### Crystals that contain fluorine: computed band gap on the k-point mesh and formation energy

Below are the band gap on the k-point mesh and formation energy of 18 crystals that contain fluorine. These were computed, not measured. We used PBE+U as run in VASP 6.6.1. Zero stands for any gap under 0.1 eV.

| crystal | structure | gap on the k-point mesh (eV) | formation energy (eV/atom) |
|---|---|---|---|
| CrAsO4F | Pnma | 0.56 | -1.90 |
| MnPdF4 | I4/mcm | 0.83 | -2.17 |
| GaFeAg2F7 | Imma | 1.03 | -2.24 |
| V2Co2O3F9 | C2 | 0.00 | -2.46 |
| MgCo5F12 | Cmmm | 3.40 | -2.62 |
| VCrO2F2 | C2/c | 0.95 | -2.62 |
| BaCo2F8 | I4/mmm | 1.73 | -2.73 |
| RbLiMnF6 | Imma | 0.00 | -2.79 |
| Na6CrCuF12 | R-3 | 0.87 | -2.82 |
| Na2GaCoF7 | Imma | 3.30 | -2.84 |
| VTlF4 | C2/c | 2.26 | -2.87 |
| Rb2VF7 | Pmmn | 2.46 | -2.97 |
| BaMnCuF7 | C2/c | 1.10 | -2.97 |
| NaSrCo2F7 | Imma | 3.25 | -2.99 |
| MnCrF5 | C2/c | 2.40 | -3.01 |
| Ba2Ni3F10 | C2/m | 5.57 | -3.10 |
| SrMnGaF7 | C2 | 3.38 | -3.32 |
| NaHf2MnF11 | C2/m | 5.22 | -3.84 |

Formation energy and band gap on the k-point mesh tended to move in opposite directions. A higher formation energy usually came with a smaller band gap on the k-point mesh. The tendency failed for MgCo5F12 and BaMnCuF7. MgCo5F12 had a higher formation energy (-2.62 eV/atom against -2.97 eV/atom). But its band gap on the k-point mesh of 3.40 eV was larger than the 1.10 eV of BaMnCuF7. The same happened with GaFeAg2F7 and RbLiMnF6. GaFeAg2F7 had a higher formation energy (-2.24 eV/atom for GaFeAg2F7, -2.79 eV/atom for RbLiMnF6). But its band gap on the k-point mesh was larger, at 1.03 eV compared with 0.00 eV. The 3 crystals that contain oxygen had a mean band gap on the k-point mesh of 0.50 eV. The others averaged 2.45 eV.